# Volume per atom and formation energy in crystals that contain antimony

The following table contains the volume per atom and formation energy of 12 crystals that contain antimony. None of the values are measured. They were obtained from calculations with LDA in VASP. The mean atomic mass needs no calculation, since it is determined by the formula of each crystal.

```
crystal       structure  volume per atom (Å³)  formation energy (eV/atom)  mean atomic mass (u)
BaHfAg2Sb4         P4mm                 24.58                       -0.40                   127
Na3Ta2SbO9        P-3m1                 11.98                       -2.62                    46
Bi2SbTe3          P-3m1                 30.74                       -0.05                   154
BaCdSbF          P4/nmm                 23.98                       -1.93                    98
Al4Ni8Bi3Sb          Cm                 14.68                       -0.26                    83
LaPd2Sb2         P4/nmm                 21.86                       -0.91                   119
Ba2AgAuSb2        P-6m2                 29.27                       -0.88                   137
BaNbAg2Sb4         P4mm                 24.16                       -0.23                   117
GaInSb2          Pmn2_1                 30.63                       -0.08                   107
Ga2InSb3          I-4m2                 29.72                       -0.09                   103
In3Sb        Cu3Au type                 25.46                        0.03                   117
GaIn2Sb2As         P3m1                 29.82                       -0.07                   103
```

Among the crystals in the table, Bi2SbTe3 has the largest volume per atom, at 30.74 Å³, and Na3Ta2SbO9 the smallest, at 11.98 Å³. As a rule, though not without exceptions, the crystals whose formation energy is higher are also those whose volume per atom is larger. A case that does not fit is that of BaNbAg2Sb4 and Ba2AgAuSb2. The formation energy is -0.23 eV/atom for BaNbAg2Sb4 and -0.88 eV/atom for Ba2AgAuSb2, and the volume per atom is 24.16 Å³ and 29.27 Å³, so the crystal with the higher formation energy here has the smaller volume per atom. Of the crystals listed, 3 contain gallium. Their mean volume per atom is 30.06 Å³, while the mean for all others is 22.97 Å³.